Computed band gaps of selected crystals that contain mercury

Listed are 12 crystals that contain mercury together with their band gaps. The values were calculated in VASP with PBEsol0. The structural parameters on which these values rest were obtained in an earlier relaxation with PBEsol. Unlike the other columns, the mean atomic mass is obtained from the formula alone and not from the calculations.

| crystal | structure | mean atomic mass (u) | band gap (eV) |
|---|---|---|---|
| Cd2HgSeS2 | P3m1 | 94.75 | 1.51 |
| CdHg2S3 | Cm | 101.63 | 1.46 |
| HgSe | zinc blende | 139.78 | 0.82 |
| CdHgO2 | P3m1 | 86.25 | 0.60 |
| Cd3HgTe3Se | R3m | 124.95 | 1.33 |
| Hg4Se3S | P-43m | 133.92 | 0.83 |
| Zn2Hg2SeS3 | P3m1 | 88.39 | 1.46 |
| ZnHg2Te3 | I-4m2 | 141.56 | 1.06 |
| Mg2Hg3S5 | Imm2 | 81.07 | 2.31 |
| Zn3HgTe3Se | R3m | 107.31 | 1.32 |
| HgPb3Te3Se | R3m | 160.50 | 1.59 |
| Cd5HgTe3Se3 | Cm | 115.20 | 1.35 |

The largest band gap in the table belongs to Mg2Hg3S5 (2.31 eV), the smallest to CdHgO2 (0.60 eV). The band gap does not appear to follow the mean atomic mass in any systematic way for the crystals listed here.